# Calculated values of maximum zone-centre phonon frequency without LO shift, elastic constant C12 and elastic constant C13 for crystals that contain tungsten

The table below lists the maximum zone-centre phonon frequency without LO shift, elastic constant C12 and elastic constant C13 of 16 crystals that contain tungsten, as they were calculated with PET-MAD-S 1.6 in UPET 0.3.1.

```
crystal	structure	max. phonon at Γ, no LO shift (cm⁻¹)	C12 (GPa)	C13 (GPa)
Li2WPbO6	P4/m	883.2	113.25	56.56
ZrWN	P4/nmm	424.9	195.64	109.20
WSe3	P6/mmm	271.1	41.56	24.31
BaCdW2O8	I-4	954.7	67.79	62.89
Ti2Al10W3Mo	P4mm	384.0	175.90	80.83
TaWMoC2	R3m	598.7	175.83	199.68
VWO4	I-4m2	673.9	157.57	43.39
WMoSi4	P4/nmm	447.2	111.12	77.00
HfCu2WO6	R-3	807.5	185.81	167.29
Re3WTe4S4	R3m	397.8	53.95	43.75
Hf4WN5	I4/mmm	575.0	253.09	104.67
Ti5W3C4	R3m	664.5	113.51	125.46
WSiC2	R3m	788.7	137.46	141.57
IrWO6	P4/mmm	979.6	254.14	45.48
W2MoO9	P-3m1	970.3	105.86	169.93
ZrWMo4N6	P3m1	570.4	189.07	206.51
```

In this table, knowing the elastic constant C13 of a crystal said little about its maximum zone-centre phonon frequency without LO shift. The mean maximum zone-centre phonon frequency without LO shift was 878.2 cm⁻¹ for the 6 crystals that contain oxygen and 512.2 cm⁻¹ for the others.